Density of states near the Fermi level and maximum atomic spin moment for a set of crystals that contain copper

The table lists the density of states near the Fermi level and maximum atomic spin moment of 10 crystals that contain copper, calculated with optB88-vdW in SIESTA. The calculations start from structures that had already been relaxed with PBE. The mean atomic mass in the table is not a result of the calculations but follows directly from the chemical formula.

```
crystal    structure  DOS within 0.2 eV of the Fermi level (states/eV per atom)  mean atomic mass (u)  max. spin moment of an atom (μB)
MnAl2Cu       P4/mmm                                                      0.403                    43                              2.15
FeCu4           R-3m                                                      0.507                    62                              2.52
Cs2CuF4       I4/mmm                                                      0.551                    58                              0.00
CoCu          P4/nmm                                                      0.874                    61                              1.51
Co2Cu3          R-3m                                                      0.914                    62                              1.52
CoCu            R-3m                                                      0.993                    61                              1.54
Co2CuAg        P-6m2                                                      1.063                    72                              1.64
Co3Cu3Sn2       R-3m                                                      1.091                    76                              1.57
NiCu          P4/nmm                                                      1.099                    61                              0.40
Co3Ni4Cu        P2/m                                                      1.279                    59                              1.64
```

Knowing the maximum atomic spin moment of a crystal in this table says little about its density of states near the Fermi level. The largest maximum atomic spin moment in the table belongs to FeCu4 (2.52 μB), the smallest to Cs2CuF4 (0.00 μB).